Calculated ionisation energy, minimum direct gap and electron affinity of films with (110) faces that contain phosphorus

The following table summarises the ionisation energy, minimum direct gap and electron affinity of 8 films with (110) faces that contain phosphorus, each calculated with PBE0@PBE as implemented in GPAW. The geometries entering these calculations come from a prior relaxation with PBE.

| crystal | crystal structure | film | ionisation energy (eV) | minimum direct gap (eV) | electron affinity (eV) |
|---|---|---|---|---|---|
| LiPS3(110) | C2/m | 5.6 Å | 7.53 | 3.98 | 3.549 |
| Al3PN2(110) | Cmc2_1 | 5.0 Å | 6.84 | 3.64 | 3.311 |
| AlP(110) | zinc blende | 7.8 Å | 6.60 | 3.23 | 3.801 |
| BP(110) | – | 11 Å, P at the surface | 6.33 | 2.59 | 4.645 |
| GaP(110) | zinc blende | 7.8 Å | 6.16 | 3.23 | 3.538 |
| B7As2P5(110) | – | 11 Å, As at the surface | 6.00 | 2.92 | 4.211 |
| InP(110) | zinc blende | 10.5 Å | 5.92 | 2.28 | 3.639 |
| LiZnP(110) | half-Heusler | 10.2 Å | 5.04 | 2.79 | 2.402 |

The minimum direct gap ranges from 2.28 eV for InP(110) to 3.98 eV for LiPS3(110). Looking down the table, one sees that the ionisation energy mostly follows the minimum direct gap: crystals with a larger minimum direct gap usually have a higher ionisation energy. The trend does not hold for B7As2P5(110) and BP(110). Although B7As2P5(110) has the larger minimum direct gap of the two (2.92 eV against 2.59 eV), its ionisation energy is lower than that of BP(110) (6.00 eV against 6.33 eV).